**Computed values for films that contain hydrogen: minimum direct gap and electron affinity**

For 7 films that contain hydrogen, we collect here the minimum direct gap and electron affinity as calculated with PBE0@PBE using GPAW. We used crystal structures relaxed earlier with PBE.

```
crystal          crystal structure                    film  minimum direct gap (eV)  electron affinity (eV)
SrCaH4(100)                 Pmn2_1                   5.6 Å                     5.06                     0.6
CsMgHCl2(11-20)                  –   7 Å, H at the surface                     5.89                     0.7
SrCa2H2F4(110)                   –  10 Å, H at the surface                     6.29                     0.7
NaH(110)                 rock salt                   5.1 Å                     4.96                     1.1
Ca2HF3(010)                      –   8 Å, H at the surface                     6.02                     1.1
NaHClF(11-20)                  R3m                   4.1 Å                     7.44                     1.5
AlH3(11-20)                   R-3c                   6.7 Å                     4.36                     3.5
```

The largest minimum direct gap in the table belongs to NaHClF(11-20) (7.44 eV), and the smallest to AlH3(11-20) (4.36 eV). Knowing the minimum direct gap of a crystal here tells us little about its electron affinity. The 3 crystals that contain fluorine have a mean minimum direct gap of 6.58 eV, compared with 5.07 eV for the rest.